# Calculated surface energy, ionisation energy, band gap and mean nearest-neighbour distance for films with (100) faces that contain phosphorus

For 6 films with (100) faces that contain phosphorus, the surface energy, ionisation energy, band gap and mean nearest-neighbour distance were calculated with PBEsol using GPAW, and the table gives the results.

| crystal | crystal structure | film | surface energy (J/m²) | ionisation energy (eV) | band gap (eV) | mean nearest-neighbour distance (Å) |
|---|---|---|---|---|---|---|
| Al2BP3(100) | I-4m2 | 7.2 Å | 0.97 | 5.10 | 0.156 | 2.157 |
| Al5As4P(100) | Imm2 | 4.0 Å | 0.70 | 5.73 | 1.951 | 2.366 |
| Al5As3P2(100) | Imm2 | 7.9 Å | 0.87 | 5.54 | 1.189 | 2.375 |
| Al3As2P(100) | I-4m2 | 5.9 Å | 0.92 | 5.43 | 0.241 | 2.403 |
| In3AsP2(100) | I-4m2 | 4.2 Å | 0.53 | 5.20 | 1.607 | 2.502 |
| AlIn4As3P2(100) | C2 | 18.7 Å | 0.88 | 4.45 | 0.909 | 2.506 |

Al5As4P(100) has the largest band gap, 1.951 eV, while Al2BP3(100) has the smallest, 0.156 eV. In most pairs, the crystal with the higher surface energy has the smaller band gap. Compare Al5As4P(100) with In3AsP2(100): the surface energy is 0.70 J/m² against 0.53 J/m², while the band gap is 1.951 eV against 1.607 eV, so Al5As4P(100) has the larger band gap despite the higher surface energy.